# Calculated mean nearest-neighbour distance, density of states near the Fermi level, degree of spin polarisation near the Fermi level and net spin moment per atom of crystals of two elements

For 6 crystals of two elements I computed mean nearest-neighbour distance, density of states near the Fermi level, degree of spin polarisation near the Fermi level and net spin moment per atom at the r2SCAN level in VASP 6.6.1. The table gives the values.

| crystal | structure | mean nearest-neighbour distance (Å) | DOS within 0.2 eV of the Fermi level (states/eV per atom) | degree of spin polarisation (%) | net moment per atom (μB) |
|---|---|---|---|---|---|
| Fe3As | Pm-3n | 2.380 | 0.57 | 39 | 1.98 |
| MnGa2 | P4/mmm | 2.526 | 0.40 | 13 | 0.71 |
| MnAs | NiAs type | 2.591 | 0.41 | 12 | 1.82 |
| CoRu7 | P-6m2 | 2.611 | 0.84 | 5 | 0.22 |
| ErCd | CsCl type | 3.216 | 1.81 | 64 | 1.42 |
| GdCd | CsCl type | 3.256 | 0.62 | 3 | 3.90 |

I find the largest mean nearest-neighbour distance for GdCd (3.256 Å) and the smallest for Fe3As (2.380 Å). As a rule, the mean nearest-neighbour distance is larger where the density of states near the Fermi level is higher, though not in every case. Fe3As and MnGa2 are an exception. Fe3As has the higher density of states near the Fermi level (0.57 states/eV per atom against 0.40 states/eV per atom). Yet its mean nearest-neighbour distance is smaller, at 2.380 Å against 2.526 Å.